**Calculated mean nearest-neighbour distance, density and maximum zone-centre phonon frequency without LO shift for crystals of two elements**

Table of mean nearest-neighbour distance, density and maximum zone-centre phonon frequency without LO shift, calculated with EAM in LAMMPS, covering 11 crystals of two elements. The column of mean atomic mass was worked out from the formulae, not calculated.

\begin{tabular}{lrrrrr}
\hline
crystal & structure & mean nearest-neighbour distance (Å) & density (g/cm³) & mean atomic mass (u) & max. phonon at Γ, no LO shift (cm⁻¹) \\
\hline
NiMo & CsCl type & 2.6138 & 9.340 & 77.3 & 232 \\
Ta3W4 & R3 & 2.7479 & 18.210 & 182.6 & 197 \\
Cu3Au5 & I4/mmm & 2.7449 & 16.673 & 146.9 & 196 \\
NiAg & P4/mmm & 2.7306 & 9.508 & 83.3 & 223 \\
Ni5Au2 & C2/m & 2.5856 & 12.924 & 98.2 & 232 \\
Ag5Pt & P-3m1 & 2.8198 & 12.397 & 122.4 & 178 \\
TiMo4 & Fmmm & 2.7160 & 8.986 & 86.3 & 283 \\
AgAu3 & Cu3Au type & 2.8749 & 17.265 & 174.7 & 149 \\
Al5Co & P4/mmm & 2.7456 & 3.426 & 32.3 & 297 \\
CoCu2 & fluorite & 2.4010 & 7.248 & 62.0 & 253 \\
TiCu & CsCl type & 2.6723 & 6.297 & 55.7 & 253 \\
\hline
\end{tabular}

Of all entries, Al5Co shows the highest maximum zone-centre phonon frequency without LO shift (297 cm⁻¹) and AgAu3 the lowest (149 cm⁻¹). Most crystals with a higher density have a lower maximum zone-centre phonon frequency without LO shift, but the trend is not strict. Ta3W4 goes against this: its density is higher than that of Ag5Pt (18.210 g/cm³ against 12.397 g/cm³), yet its maximum zone-centre phonon frequency without LO shift of 197 cm⁻¹ is higher than the 178 cm⁻¹ of Ag5Pt.